Below: electron affinity, minimum direct gap and ionisation energy for 8 sheets that contain selenium, as calculated with r2SCAN+rVV10 in the unnamed code. The crystal structures had been relaxed with PBE+D3(BJ) before these calculations.

| crystal | form | electron affinity (eV) | minimum direct gap (eV) | ionisation energy (eV) |
|---|---|---|---|---|
| Re3Se4Cl | single layer | 5.293 | 1.5 | 6.6 |
| Hf4Se3S5 | 3 layers | 5.203 | 1.0 | 6.2 |
| Zr3HfSe8 | single layer | 5.184 | 0.7 | 5.9 |
| Ga3SeS2 | 3 layers | 3.876 | 2.0 | 5.8 |
| InSe | 3 layers | 4.615 | 1.2 | 5.8 |
| Ga3Te2Se | 2 layers | 3.662 | 1.7 | 5.3 |
| Sb2Se3 | 2 layers | 4.214 | 1.1 | 5.2 |
| BiSbTe2Se | 2 layers | 4.438 | 0.7 | 5.1 |

The ionisation energy ranged from 5.1 eV for BiSbTe2Se up to 6.6 eV for Re3Se4Cl. In most cases, a crystal with a larger electron affinity also showed a higher ionisation energy. Against this tendency, the ionisation energy of BiSbTe2Se (5.1 eV) was lower than that of Ga3SeS2 (5.8 eV), even though BiSbTe2Se had the larger electron affinity (4.438 eV against 3.876 eV).